## Volume per atom and formation energy of crystals that contain iodine, calculated values

The following table reports calculated volume per atom and formation energy for 9 crystals that contain iodine. The calculations were made with SevenNet-0, and SevenNet was used throughout. The values of mean atomic mass are taken from the formula of each crystal and were not calculated.

```json
[
  {"crystal": "K2Au2I3F3", "structure": "Fmm2", "volume per atom (Å³)": 34.8, "formation energy (eV/atom)": -1.23, "mean atomic mass (u)": 91},
  {"crystal": "Ti2INF2", "structure": "Pmmm", "volume per atom (Å³)": 15.8, "formation energy (eV/atom)": -2.04, "mean atomic mass (u)": 46},
  {"crystal": "Rb2HfI5Cl", "structure": "I4mm", "volume per atom (Å³)": 44.2, "formation energy (eV/atom)": -1.49, "mean atomic mass (u)": 113},
  {"crystal": "RbK2BiI6", "structure": "Fm-3m", "volume per atom (Å³)": 54.7, "formation energy (eV/atom)": -1.13, "mean atomic mass (u)": 113},
  {"crystal": "RbNa2BiI6", "structure": "Fm-3m", "volume per atom (Å³)": 53.0, "formation energy (eV/atom)": -0.89, "mean atomic mass (u)": 110},
  {"crystal": "Li8ICl7", "structure": "Fm-3m", "volume per atom (Å³)": 18.1, "formation energy (eV/atom)": -1.77, "mean atomic mass (u)": 27},
  {"crystal": "Ag2IBr", "structure": "P4/mmm", "volume per atom (Å³)": 25.5, "formation energy (eV/atom)": -0.13, "mean atomic mass (u)": 106},
  {"crystal": "Cs6I4O", "structure": "R-3c", "volume per atom (Å³)": 52.6, "formation energy (eV/atom)": -1.51, "mean atomic mass (u)": 120},
  {"crystal": "RbLi2BiI6", "structure": "Fm-3m", "volume per atom (Å³)": 53.2, "formation energy (eV/atom)": -0.76, "mean atomic mass (u)": 107}
]
```

In general, a higher mean atomic mass is accompanied by a larger volume per atom, though the relation is not strict. The tendency does not hold for Rb2HfI5Cl and RbLi2BiI6. With a mean atomic mass of 113 u, Rb2HfI5Cl lies above RbLi2BiI6 at 107 u, yet the volume per atom of Rb2HfI5Cl is smaller, with 44.2 Å³ against 53.2 Å³. The volume per atom of Ag2IBr is 25.5 Å³, that of RbLi2BiI6 is 53.2 Å³, even though the two crystals hardly differ in mean atomic mass (106 u and 107 u).